# Results for crystals of space group Imma that contain oxygen: minimum direct gap, density and lattice parameter a

Below are calculated values of the minimum direct gap, density and lattice parameter a for 13 crystals of space group Imma that contain oxygen. The method is LDA, and the program is CP2K 2026.2. The mean atomic mass follows directly from the formula. No calculation is needed for it.

```
crystal   minimum direct gap (eV)  density (g/cm³)  mean atomic mass (u)  a (Å)
MgTiO3                       1.94              4.0                  24.0   5.33
MgScGaO4                     3.35              4.4                  29.0   5.96
MgAlGaO4                     3.91              4.5                  26.4   5.74
Mg2SnO4                      2.68              4.8                  33.0   6.01
TiZnO3                       1.89              5.5                  32.2   5.41
ZnAlGaO4                     3.36              5.5                  32.3   5.72
YAlO3                        4.33              5.6                  32.8   5.13
MgGaInO4                     2.13              5.6                  39.0   6.03
CdTiO3                       1.97              6.4                  41.7   5.44
InGaZnO4                     1.65              6.6                  44.8   6.00
Zn2SnO4                      0.95              6.6                  44.8   5.92
GaInCdO4                     1.12              6.9                  51.6   6.13
Cd2SnO4                      0.24              7.1                  58.2   6.33
```

In most cases, a higher mean atomic mass goes with a larger lattice parameter a. YAlO3 and MgAlGaO4 go against this tendency. The mean atomic mass of YAlO3 is higher, 32.8 u against 26.4 u. Yet its lattice parameter a is smaller, 5.13 Å against 5.74 Å. CdTiO3 and MgScGaO4 also depart from the trend. With 41.7 u, CdTiO3 has a higher mean atomic mass than MgScGaO4, which has 29.0 u. The lattice parameter a of CdTiO3 (5.44 Å) is still smaller than the lattice parameter a of MgScGaO4 (5.96 Å).